### Crystals of space group Pm-3m that contain nitrogen and their calculated density, density of states near the Fermi level, elastic constant C44 and net spin moment per atom

Listed below are the density, density of states near the Fermi level, elastic constant C44 and net spin moment per atom of 6 crystals of space group Pm-3m that contain nitrogen, as calculated in VASP 6.6.1 with PBE.

| crystal | density (g/cm³) | DOS within 0.2 eV of the Fermi level (states/eV per atom) | C44 (GPa) | net moment per atom (μB) |
|---|---|---|---|---|
| Hf3CrN4 | 11.9 | 0.31 | 130.93 | 0.422 |
| TlCo3N | 11.2 | 0.66 | 81.07 | 0.594 |
| Co4N | 8.0 | 1.35 | 78.40 | 1.262 |
| Fe3PdN | 8.3 | 0.84 | 76.25 | 1.644 |
| Mn3PdN | 7.8 | 0.72 | 71.64 | 1.893 |
| Ni4N | 8.0 | 1.59 | 41.96 | 0.306 |

Among these crystals, the elastic constant C44 is highest for Hf3CrN4 (130.93 GPa) and lowest for Ni4N (41.96 GPa). A tendency can be observed for the elastic constant C44 to be higher in crystals whose density is higher, though not without exceptions. Compared with Co4N, Fe3PdN has the higher density (8.3 g/cm³ against 8.0 g/cm³) and nevertheless the lower elastic constant C44 (76.25 GPa against 78.40 GPa), contrary to the tendency.